The table below lists the change in volume per atom and distance to the site's neighbours of 19 point defects in crystals that contain tellurium. All values were calculated with SevenNet-l3i5 in SevenNet.

\begin{tabular}{lrrrr}
\hline
crystal & crystal structure & defect & change in volume (\%) & mean distance to neighbours (Å) \\
\hline
Zn4CdTeS4 & R3m & 25\% Ga & 3.480 & 2.43 \\
Sn4TeSe2S5 & Cm & I-doped, cell of 24 atoms & 3.029 & 3.12 \\
Cd4TeS3 & Amm2 & 8.33\% I & 2.410 & 3.01 \\
InTe & I4/mcm & 6.25\% Br & 1.402 & 2.78 \\
In3CuAs2Te2 & P-4m2 & Mn-doped, cell of 32 atoms & 1.336 & 2.72 \\
ThGeTe & I4/mmm & 10\% Sn & 1.327 & 3.15 \\
Cr4AlCuTe8 & F-43m & Cl-doped, cell of 28 atoms & 0.882 & 3.10 \\
Mg4TeSeS2 & Imma & As-doped, cell of 32 atoms & 0.812 & 2.86 \\
Mg3Te2Se & P6\_3mc & In-doped, cell of 36 atoms & 0.752 & 2.81 \\
ZnCdTe2 & P3m1 & In-doped, cell of 36 atoms & 0.006 & 2.85 \\
LaTe & rock salt & I-doped, cell of 32 atoms & -0.028 & 3.31 \\
GaAgTe2 & I-42d & Zn-doped, cell of 32 atoms & -0.256 & 2.66 \\
Zr5Te4 & I4/m & 6.67\% Ta & -0.703 & 3.13 \\
Mg2Cd2Te3Se & C2 & Ga-doped, cell of 32 atoms & -0.873 & 2.67 \\
SrGa2Te4 & Cccm & Ag-doped, cell of 28 atoms & -0.928 & 3.68 \\
Cd3HgTe4 & R3m & As-doped, cell of 32 atoms & -1.191 & 2.64 \\
Cd6Te2Se3S & P3m1 & P-doped, cell of 36 atoms & -1.650 & 2.54 \\
Zn3CdTeS3 & P3m1 & Se-doped, cell of 32 atoms & -1.655 & 2.50 \\
ScTe & P6\_3/mmc & 25\% Cl & -5.976 & 2.79 \\
\hline
\end{tabular}

- The distance to the site's neighbours ranges from 2.43 Å for Zn4CdTeS4 with 25% Ga to 3.68 Å for Ag-doped SrGa2Te4.
- In this table, the distance to the site's neighbours and the change in volume per atom show no clear relation to each other.
- InTe with 6.25% Br and ScTe with 25% Cl have nearly the same distance to the site's neighbours (2.78 Å and 2.79 Å), yet their values of change in volume per atom differ clearly: 1.402 % and -5.976 %.
- Taking the 7 crystals that contain cadmium as one group, their mean distance to the site's neighbours is 2.66 Å. The remaining crystals have a mean of 3.01 Å.